### Computed density of states near the Fermi level, work function and surface energy across films with (11-20) faces

We ran PBEsol calculations in CP2K for 13 films with (11-20) faces, and the table shows the resulting density of states near the Fermi level, work function and surface energy.

```
crystal	crystal structure	film	DOS within 0.2 eV of the Fermi level (states/eV per atom)	work function (eV)	surface energy (J/m²)
AlNiCu2(11-20)	R-3m	3.9 Å	0.879	4.6	1.769
TiMoC(11-20)	P3m1	4.5 Å	0.808	3.6	3.308
AuSn(11-20)	NiAs type	6.5 Å	0.693	4.4	0.827
HfTiN2(11-20)	P-6m2	6.1 Å	0.658	3.8	2.936
ZrWC2(11-20)	P-6m2	7.7 Å	0.640	3.9	3.643
NiAs(11-20)	NiAs type	11.0 Å	0.635	4.8	1.192
ZrHfN2(11-20)	P-6m2	7.9 Å	0.526	3.9	2.906
NiCuSb2(11-20)	P-3m1	8.1 Å	0.472	4.6	0.911
LiCdSn(11-20)	P6_3/mmc	4.8 Å	0.466	4.1	0.484
Al6Ni(11-20)	R-3m	7.1 Å	0.458	4.1	1.262
ZrTi2WC4(11-20)	R-3m	6.2 Å	0.387	3.8	3.370
ZrHfCN(11-20)	R3m	9.7 Å	0.371	3.3	3.432
PdTeSe(11-20)	P3m1	5.9 Å	0.297	4.9	0.752
```

Among the crystals in the table, PdTeSe(11-20) has the largest work function at 4.9 eV, and ZrHfCN(11-20) has the smallest at 3.3 eV. The surface energy mostly runs against the work function: when the work function is larger, the surface energy is usually lower.

An example that goes the other way: the work function of NiAs(11-20) (4.8 eV) is larger than that of LiCdSn(11-20) (4.1 eV), and still NiAs(11-20) has a higher surface energy, 1.192 J/m² compared with 0.484 J/m². ZrWC2(11-20) and TiMoC(11-20) form another exception. The work function of ZrWC2(11-20) is 3.9 eV and that of TiMoC(11-20) is 3.6 eV, so ZrWC2(11-20) has the larger work function of the two. Its surface energy, however, is higher: 3.643 J/m² for ZrWC2(11-20) against 3.308 J/m² for TiMoC(11-20). The 4 crystals that contain carbon have a mean work function of 3.6 eV. The others average 4.4 eV.